### Computed density, volume per atom and formation energy of selected crystals of space group Pm-3n

For 14 crystals of space group Pm-3n, the density, volume per atom and formation energy were calculated with SevenNet at the SevenNet-0 level and are given in the table. The column of mean atomic mass is derived from the formula of each crystal rather than calculated.

```
crystal	density (g/cm³)	volume per atom (Å³)	mean atomic mass (u)	formation energy (eV/atom)
Nb3Ir	11.2	17.438	117.7	-0.404
V3Ir	10.5	13.701	86.3	-0.473
VPb3	10.4	26.806	168.1	0.450
V3Au	10.0	14.533	87.4	-0.040
V3Pb	9.4	15.880	90.0	0.265
Nb3Rh	9.1	17.428	95.4	-0.283
Nb3Co	8.6	16.360	84.4	-0.022
Cu3As	8.3	13.319	66.4	0.091
Fe3As	8.2	12.282	60.6	-0.103
V3Sn	7.4	15.282	67.9	-0.063
Zr3Sn	7.2	22.551	98.1	-0.361
VGe3	6.8	16.474	67.2	0.107
V3Ga	6.7	13.724	55.6	-0.182
MgO	2.2	14.996	20.2	-2.591
```

The volume per atom is largest for VPb3 (26.806 Å³) and smallest for Fe3As (12.282 Å³). There is a tendency for the mean atomic mass to be higher in crystals whose volume per atom is larger.

One exception is VGe3. Its volume per atom is larger than that of V3Au (16.474 Å³ against 14.533 Å³), but its mean atomic mass, 67.2 u, is lower than that of V3Au, 87.4 u. MgO and V3Ir also deviate from the trend: MgO has the larger volume per atom (14.996 Å³ against 13.701 Å³), but its mean atomic mass is lower (20.2 u against 86.3 u). The volume per atom increases steadily along Nb3Co 16.360 Å³, Nb3Rh 17.428 Å³, Nb3Ir 17.438 Å³, in which a single element is replaced by the heavier members of its group.